The table lists the surface energy and mean nearest-neighbour distance of 8 films with (010) faces. All values were calculated with PBE in Quantum ESPRESSO.

```
crystal        crystal structure    film  surface energy (J/m²)  mean nearest-neighbour distance (Å)
InAlN2(010)               Pmn2_1   5.9 Å                    3.1                                1.949
TiNbB2(010)                 Amm2   9.9 Å                    3.5                                2.062
TaNbCN(010)                   Cm   4.5 Å                    2.8                                2.096
PdPtGe2(010)              Pmn2_1  17.4 Å                    1.3                                2.515
NbIrGe(010)                 Pnma   5.9 Å                    2.3                                2.517
Na2MnCl4(010)               Pbam  12.0 Å                    0.2                                2.586
In2Ir(010)                  Fddd   7.5 Å                    0.9                                2.716
HfMo(010)                   Cmmm   9.8 Å                    1.6                                2.762
```

- Where the mean nearest-neighbour distance is larger, the surface energy is mostly lower.
- Compare HfMo(010) with Na2MnCl4(010). The mean nearest-neighbour distance of HfMo(010) is larger, at 2.762 Å versus 2.586 Å. Its surface energy, at 1.6 J/m² versus 0.2 J/m², is higher all the same.
- Of all entries, HfMo(010) shows the largest mean nearest-neighbour distance (2.762 Å). The smallest mean nearest-neighbour distance belongs to InAlN2(010) (1.949 Å).